C-axis product of resistivity and mean free path, minimum optical phonon frequency, Drude plasma energy and maximum zone-centre phonon frequency without LO shift computed for a set of crystals that contain molybdenum

The values of c-axis product of resistivity and mean free path, minimum optical phonon frequency, Drude plasma energy and maximum zone-centre phonon frequency without LO shift shown here for 11 crystals that contain molybdenum were obtained from calculations with PBEsol, run in the unnamed code.

| crystal | structure | c-axis product of resistivity and mean free path (×10⁻¹⁶ Ω m²) | min. optical phonon at Γ (cm⁻¹) | Drude plasma energy (eV) | max. phonon at Γ, no LO shift (cm⁻¹) |
|---|---|---|---|---|---|
| Ni4Mo | I4/m | 8.6 | 205.59 | 3.2 | 264 |
| TiMoC | P3m1 | 17.6 | 179.41 | 2.3 | 674 |
| TaWMoN3 | R3 | 6.5 | 165.76 | 6.3 | 561 |
| HfMoC | R3m | 12.1 | 164.02 | 3.9 | 656 |
| Ta2MoN3 | P-6 | 14.1 | 142.13 | 4.2 | 673 |
| WMoC | I4_1md | 11.7 | 128.81 | 4.8 | 743 |
| WMoN | R3m | 12.8 | 121.85 | 4.7 | 641 |
| VMoC2 | R-3m | 6.0 | 104.21 | 6.8 | 713 |
| Pt2Mo | I4/mmm | 33.8 | 85.80 | 2.6 | 173 |
| Al2Mo | P6/mmm | 9.2 | −54.15 | 5.0 | 419 |
| VWMoC | P3m1 | 49.8 | −75.74 | 4.6 | 662 |

Among these crystals, VWMoC has the largest c-axis product of resistivity and mean free path, 49.8 ×10⁻¹⁶ Ω m², and VMoC2 has the smallest, 6.0 ×10⁻¹⁶ Ω m². In most pairs of crystals, the one with the larger c-axis product of resistivity and mean free path has the lower Drude plasma energy. The comparison of WMoN with Ni4Mo runs against the tendency: the c-axis product of resistivity and mean free path of WMoN is larger (12.8 ×10⁻¹⁶ Ω m² against 8.6 ×10⁻¹⁶ Ω m²), whereas its Drude plasma energy is higher (4.7 eV against 3.2 eV). Likewise, VWMoC has the larger c-axis product of resistivity and mean free path when set against TiMoC, at 49.8 ×10⁻¹⁶ Ω m² versus 17.6 ×10⁻¹⁶ Ω m², while its Drude plasma energy, at 4.6 eV, is higher than the 2.3 eV of TiMoC.

In the table of phonon frequencies below, a negative value stands for an imaginary frequency, which means that the structure is not stable in this form.